### Survey of band gaps in crystals of space group Cm that contain selenium

This table brings together the band gaps of 8 crystals of space group Cm that contain selenium. The numbers come from calculations with PBE in PySCF 2.15.1. Structural relaxation was done in a separate step with PBEsol, ahead of these calculations. The mean atomic mass in the table is not a calculated result but follows directly from each formula.

```
crystal         band gap (eV)  mean atomic mass (u)
CsK3SeS5                 1.18                 48.95
CsK3Se6                  0.73                 72.40
Sn2SeS                   0.57                 87.11
SnSeS                    0.45                 76.58
Ge6Te2Se3S               0.33                 80.00
SnTeSe                   0.00                108.43
Cd2Sn2Pb2TeSe5           0.00                116.59
GeSnSb4Se8               0.00                 93.58
```

- On the whole, the mean atomic mass and the band gap run against each other: where the mean atomic mass is higher, the band gap tends to be smaller.
- Not every crystal fits, though. Sn2SeS has a mean atomic mass of 87.11 u against 76.58 u for SnSeS, but its band gap, at 0.57 eV, is larger than the 0.45 eV of SnSeS.
- The mean band gap is 0.20 eV among the 5 crystals that contain tin and 0.75 eV among the rest.